### Formation energy, transverse speed of sound and shear modulus of crystals that contain selenium

The table below lists the formation energy, transverse speed of sound and shear modulus of 8 crystals that contain selenium, all calculated with PBEsol in VASP.

```json
[
  {"crystal": "In2Se3", "structure": "Imm2", "formation energy (eV/atom)": -0.475, "transverse speed of sound (km/s)": 1.573, "shear modulus (GPa)": 13},
  {"crystal": "Cd3HgSe2S2", "structure": "Pmm2", "formation energy (eV/atom)": -0.482, "transverse speed of sound (km/s)": 1.640, "shear modulus (GPa)": 16},
  {"crystal": "AlGaAg2Se4", "structure": "I-4", "formation energy (eV/atom)": -0.492, "transverse speed of sound (km/s)": 1.844, "shear modulus (GPa)": 18},
  {"crystal": "RbLaSe2", "structure": "R-3m", "formation energy (eV/atom)": -1.784, "transverse speed of sound (km/s)": 2.033, "shear modulus (GPa)": 20},
  {"crystal": "PdSe2", "structure": "Pa-3", "formation energy (eV/atom)": -0.300, "transverse speed of sound (km/s)": 1.802, "shear modulus (GPa)": 24},
  {"crystal": "Pb4TeSe2S", "structure": "I4/mmm", "formation energy (eV/atom)": -0.471, "transverse speed of sound (km/s)": 1.871, "shear modulus (GPa)": 29},
  {"crystal": "Mg3Te2Se", "structure": "Immm", "formation energy (eV/atom)": -0.951, "transverse speed of sound (km/s)": 2.751, "shear modulus (GPa)": 36},
  {"crystal": "MgZn2Se3", "structure": "P-3m1", "formation energy (eV/atom)": -0.675, "transverse speed of sound (km/s)": 2.663, "shear modulus (GPa)": 40}
]
```

The formation energy is highest for PdSe2, at −0.300 eV/atom, and lowest for RbLaSe2, at −1.784 eV/atom. In most of the table, the formation energy falls as the transverse speed of sound rises, so that a higher transverse speed of sound tends to come with a lower formation energy.

One exception: PdSe2 has a higher transverse speed of sound than In2Se3 (1.802 km/s against 1.573 km/s), while its formation energy is higher (−0.300 eV/atom against −0.475 eV/atom). Pb4TeSe2S and Cd3HgSe2S2 also go against the tendency. Although Pb4TeSe2S has the higher transverse speed of sound (1.871 km/s compared with 1.640 km/s), its formation energy (−0.471 eV/atom) is higher than that of Cd3HgSe2S2 (−0.482 eV/atom).